Calculated volume per atom and density for crystals that contain titanium

For 13 crystals that contain titanium the table gives volume per atom and density, each value calculated at the PBEsol level with CP2K 2026.2.

```
crystal             volume per atom (Å³)  density (g/cm³)
ZrTiC2 (R-3m)                      11.32            5.982
Sr2TiMnO6 (P4/mmm)                 11.48            5.409
SrCaTi2O6 (Cmcm)                   11.56            4.587
BaTi2PbO6 (Pmm2)                   12.79            6.965
Ca2TiSnO6 (Pmm2)                   12.80            4.446
Ti2Co3PtIr2 (C2/m)                 12.86           13.751
Sr2TiSnO6 (Amm2)                   13.04            5.575
Ba2HfTiO6 (Amm2)                   13.77            7.198
TiPtSiGe (Pm)                      15.75            9.059
Ti3Sn (Cu3Au type)                 17.76            6.131
HfTi3Se8 (C2/m)                    21.83            6.047
HfTiSe4 (Pc)                       22.10            6.790
TiSnSe4 (Imma)                     24.93            5.355
```

TiSnSe4 comes out with the largest volume per atom in the table, 24.93 Å³, while ZrTiC2 has the smallest, 11.32 Å³. If you try to line up the volumes per atom against the densities, no clear pattern comes out for these crystals. Density comes straight from two numbers: the mean atomic mass divided by the volume per atom. Taking the mass in u and the volume in Å³, we multiply by 1.6605 to get g/cm³.